### Defect formation energy and gap between filled and empty levels for a set of point defects in crystals that contain germanium

I run PBE calculations in SIESTA 5.4.2 for 10 point defects in crystals that contain germanium, and the table shows the resulting defect formation energy and gap between filled and empty levels.

| crystal | crystal structure | defect | defect formation energy (eV) | gap between filled and empty levels (eV) |
|---|---|---|---|---|
| SiGe3 | C2/m | Ge vacancy (site 6 of 6), cell of 31 atoms | 2.4 | 0.0 |
| Si3Ge5Sn2 | I-4m2 | Sn vacancy, cell of 29 atoms | 2.0 | 0.0 |
| Si3Ge5 | Cm | Si vacancy (site 1 of 6), cell of 31 atoms | 1.9 | 0.0 |
| GeSb4Te7 | P-3m1 | Te interstitial, cell of 37 atoms | 1.5 | 0.3 |
| ZrHfGe2O8 | I-4 | Hf-on-Ge antisite (site 2 of 2), cell of 24 atoms | -5.5 | 3.9 |
| Si3GeO8 | Cmmm | O interstitial, cell of 25 atoms | 4.4 | 3.3 |
| SiGe4SnN8 | C2/m | Si-on-Ge antisite (6-fold site), cell of 28 atoms | -2.5 | 1.2 |
| GaGeTe | – | Te-on-Ge antisite, sheet, cell of 24 atoms | 1.5 | 0.0 |
| Ge4SnTe4S | Cm | Ge vacancy (next to 3 Te), cell of 29 atoms | 0.7 | 0.0 |
| Si3GeSn2N8 | Pm | Sn vacancy (site 2 of 2), cell of 27 atoms | 6.8 | 0.1 |

I see no clear relation between the gap between filled and empty levels and the defect formation energy in this table.